Listed below are 14 crystals that contain zinc with their band gaps, calculated in VASP at the PBEsol level. Structural relaxation was done in advance, with PBE. The mean atomic mass follows from the chemical formula and is not a result of the calculations.

| crystal | band gap (eV) | mean atomic mass (u) |
|---|---|---|
| ZnSO4 (I-4) | 4.428 | 26.91 |
| ZnAl2GeC (P3m1) | 0.000 | 40.80 |
| Na4Zn4AsP3 (P-43m) | 0.218 | 43.44 |
| Zn3Sb2O8 (C2/c) | 1.314 | 43.67 |
| Ba2ZnMoO6 (Fm-3m) | 2.252 | 53.20 |
| ZnCd4O5 (I4/mmm) | 0.000 | 59.50 |
| ZnNi (CsCl type) | 0.000 | 62.04 |
| ZnSnAs2 (P-4m2) | 0.000 | 83.48 |
| ZnIn2Se4 (I-42m) | 0.741 | 87.27 |
| MgZn3Te4 (P6_3mc) | 1.200 | 91.36 |
| MgZn5Sn2Te8 (P3m1) | 0.591 | 100.59 |
| ZnGa2Te4 (I-42m) | 0.427 | 102.18 |
| Zn2Cd4PdPt (Pmm2) | 0.000 | 110.24 |
| Zn2Pb2Te3Se (R3m) | 0.716 | 125.87 |

The 4 crystals that contain oxygen have a mean band gap of 1.998 eV, the others a mean of 0.389 eV. Ordering the crystals by mean atomic mass gives no recognisable order in the band gap.